## On the densities of crystals of the CsCl type

The densities of 9 crystals of the CsCl type were calculated with r2SCAN by means of VASP 6.6.1. The values are reported in the table below. The mean atomic mass is included for comparison. It is obtained from the formula rather than from the calculations.

| crystal | mean atomic mass (u) | density (g/cm³) |
|---|---|---|
| PbS | 120 | 8.23 |
| BePd | 58 | 8.59 |
| InSb | 118 | 7.34 |
| NaI | 75 | 3.79 |
| CaIn | 77 | 4.53 |
| NiSi | 43 | 6.57 |
| AlRu | 64 | 7.99 |
| ZrC | 52 | 6.91 |
| KBr | 60 | 3.14 |

The values of the mean atomic mass are scattered without apparent order when they are set against the density. Of all entries, the density of BePd is the highest, with 8.59 g/cm³. The density of KBr is the lowest, with 3.14 g/cm³.